# Volume per atom, maximum zone-centre phonon frequency without LO shift and lattice parameter b of crystals of space group C2/m that contain silicon

The table lists the volume per atom, maximum zone-centre phonon frequency without LO shift and lattice parameter b of 6 crystals of space group C2/m that contain silicon. All values were calculated with PBEsol in GPAW.

| crystal | volume per atom (Å³) | max. phonon at Γ, no LO shift (cm⁻¹) | b (Å) |
|---|---|---|---|
| SiGePb | 26.79 | 405.6 | 4.18 |
| SiGe2 | 21.92 | 461.8 | 3.96 |
| Si2Ge | 20.99 | 499.6 | 3.91 |
| Si | 20.89 | 532.7 | 3.85 |
| Si3Ge | 20.76 | 499.4 | 3.89 |
| MoSiGe | 14.07 | 396.4 | 3.25 |

Knowing the maximum zone-centre phonon frequency without LO shift of a crystal here gave no clear indication of its lattice parameter b. Si came out with the highest maximum zone-centre phonon frequency without LO shift (532.7 cm⁻¹), while MoSiGe had the lowest (396.4 cm⁻¹).